Here 14 films that contain silicon are listed with density of states near the Fermi level, work function and mean nearest-neighbour distance. These values were calculated in Quantum ESPRESSO with LDA.

| crystal | crystal structure | film | DOS within 0.2 eV of the Fermi level (states/eV per atom) | work function (eV) | mean nearest-neighbour distance (Å) |
|---|---|---|---|---|---|
| NbSiC2(10-10) | P6_3mc | 8.3 Å | 0.34 | 4.965 | 1.91 |
| BaSi2(11-20) | P6/mmm | 4.1 Å | 0.39 | 3.534 | 2.66 |
| Ba3La2Si10(11-20) | – | 10 Å, La at the surface | 0.46 | 4.084 | 2.68 |
| PdSi(001) | Pnma | 9.1 Å | 0.47 | 4.887 | 2.40 |
| ZrTiSi4(010) | Pmmn | 5.4 Å | 0.50 | 4.602 | 2.48 |
| Pt2SiGe(100) | Pmn2_1 | 3.6 Å | 0.51 | 5.046 | 2.42 |
| Ba3Sc2Si10(11-20) | – | 10 Å, Sc at the surface | 0.51 | 4.860 | 2.66 |
| TiSi(001) | Pnma | 12.3 Å | 0.77 | 4.305 | 2.43 |
| Ta2Si(101) | I4/mcm | 3.9 Å | 0.87 | 4.388 | 2.56 |
| Ti4CuSi3(001) | – | 10 Å, Cu at the surface | 0.97 | 4.124 | 2.42 |
| LaSi(001) | Pnma | 8.9 Å | 0.97 | 3.493 | 2.74 |
| TiVCo2Si2(010) | P2_1/m | 3.6 Å | 1.04 | 4.798 | 2.26 |
| VSi2(001) | Fddd | 6.2 Å | 1.06 | 4.434 | 2.45 |
| TiVSi4(010) | Amm2 | 3.4 Å | 1.16 | 4.757 | 2.42 |

Of the crystals in the table, Pt2SiGe(100) has the largest work function, at 5.046 eV. The smallest work function belongs to LaSi(001), at 3.493 eV. Crystals with a larger mean nearest-neighbour distance mostly have a smaller work function. The rule has exceptions. The tendency fails for Ba3Sc2Si10(11-20) and Ti4CuSi3(001). The mean nearest-neighbour distance is 2.66 Å for Ba3Sc2Si10(11-20) and 2.42 Å for Ti4CuSi3(001). The work function is 4.860 eV for Ba3Sc2Si10(11-20) and 4.124 eV for Ti4CuSi3(001), so that of Ba3Sc2Si10(11-20) is larger.